This table holds calculated density of states near the Fermi level and maximum atomic spin moment for 6 sheets that contain iron. The method was PBEsol, and the program GPAW 26.7.0. Before these calculations, the structures were relaxed with rev-vdW-DF2, which is not the method used here.

```
crystal,form,DOS within 0.2 eV of the Fermi level (states/eV per atom),max. spin moment of an atom (μB)
MnFeSe2,4 layers,0.9,1.83
FeC2S2N2,2 layers,0.5,3.28
FeCl2,single layer,0.9,3.40
Fe2AsCl,2 layers,0.4,2.27
FeTe,2 layers,0.7,1.98
FeI2,single layer,1.4,3.28
```

The maximum atomic spin moment does not follow the density of states near the Fermi level in any evident way here. The largest maximum atomic spin moment in the table is that of FeCl2, at 3.40 μB, and the smallest is that of MnFeSe2, at 1.83 μB.